A table of shear modulus, elastic constant C12 and maximum zone-centre phonon frequency without LO shift for crystals that contain sulfur

For 8 crystals that contain sulfur, the shear modulus, elastic constant C12 and maximum zone-centre phonon frequency without LO shift were calculated with Stillinger-Weber. The calculations were done in LAMMPS. The table shows the results.

| crystal | shear modulus (GPa) | C12 (GPa) | max. phonon at Γ, no LO shift (cm⁻¹) |
|---|---|---|---|
| CdZnS2 (P-4m2) | 33.4 | 39 | 449.9 |
| ZnHgS2 (P-4m2) | 21.8 | 52 | 441.6 |
| Zn6Te5S (P31m) | 25.1 | 52 | 413.1 |
| Cd3SeS2 (I-4m2) | 37.7 | 26 | 375.6 |
| Cd3SeS2 (P3m1) | 37.7 | 34 | 371.6 |
| Cd5HgSe4S2 (P3m1) | 31.6 | 35 | 365.6 |
| Cd6Te5S (P-4m2) | 21.9 | 25 | 352.1 |
| Cd3HgTe3S (P3m1) | 21.3 | 33 | 334.5 |

The elastic constant C12 and the maximum zone-centre phonon frequency without LO shift seem to rise together. There may be exceptions to this. The trend does not hold for Cd5HgSe4S2 and Cd3SeS2 (I-4m2). Cd5HgSe4S2 has an elastic constant C12 of 35 GPa, while Cd3SeS2 (I-4m2) has 26 GPa. However, Cd5HgSe4S2 has a maximum zone-centre phonon frequency without LO shift of 365.6 cm⁻¹, which is lower than the 375.6 cm⁻¹ of Cd3SeS2 (I-4m2). A mean elastic constant C12 of 48 GPa is found for the 3 crystals that contain zinc. The remaining crystals give a mean of 31 GPa.